# Crystals of space group Pm-3m: density of states near the Fermi level and density

For 7 crystals of space group Pm-3m, density of states near the Fermi level and density were calculated with SCAN, using VASP 6.6.1. The results are collected below. The mean atomic mass needs no calculation, since it follows from each formula.

```
crystal  mean atomic mass (u)  DOS within 0.2 eV of the Fermi level (states/eV per atom)  density (g/cm³)
LaB6                    29.11                                                        0.1             4.76
In4CN3                  64.16                                                        0.3             8.28
NbO                     54.45                                                        0.3             7.11
Si                      28.09                                                        0.4             2.96
ScHg3C                 131.75                                                        0.5            10.89
Sn                     118.71                                                        0.5             6.94
V4CN3                   32.23                                                        0.8             6.16
```

The highest density belongs to ScHg3C with 10.89 g/cm³, the lowest density to Si with 2.96 g/cm³. A higher density tends to come with a higher mean atomic mass.

Compare In4CN3 and Sn. With 8.28 g/cm³, the density of In4CN3 is higher than the 6.94 g/cm³ of Sn, yet its mean atomic mass, 64.16 u, is lower than 118.71 u. Although the atoms of Sn are heavier than those of In4CN3, Sn is less dense. The reason is its larger volume per atom, 28.40 Å³ compared with 12.86 Å³. Density is mean atomic mass divided by volume per atom, so the extra volume outweighs the extra mass. The mean density is 8.44 g/cm³ among the 3 crystals that contain carbon and 5.44 g/cm³ among the others.